The following table gives calculated values for the electronic permittivity and band gap of 6 crystals that contain fluorine. The calculations were carried out in VASP 6.6.1 with PBE+D3(BJ). All structures had been relaxed beforehand, using PBE. The mean atomic mass is included for comparison. It is fixed by the formula and is not a computed result.

```
crystal           electronic relative permittivity  mean atomic mass (u)  band gap (eV)
AlF3 (R-3c)                                   1.94                    21          7.525
AlF3 (ReO3 type)                              1.90                    21          7.466
LiAgF2 (Pmn2_1)                               2.98                    38          1.241
LiAgF2 (I-42d)                                2.76                    38          1.338
LiAgF2 (R-3m)                                 3.78                    38          1.866
InF3 (R-3c)                                   2.25                    43          3.980
```

The electronic permittivity ranges from 1.90 for AlF3 (ReO3 type) to 3.78 for LiAgF2 (R-3m). There is a general tendency for the electronic permittivity to be lower where the band gap is larger. The tendency does not hold for every pair. Compare AlF3 (R-3c) and AlF3 (ReO3 type): AlF3 (R-3c) has the larger band gap (7.525 eV against 7.466 eV), while its electronic permittivity is higher (1.94 against 1.90).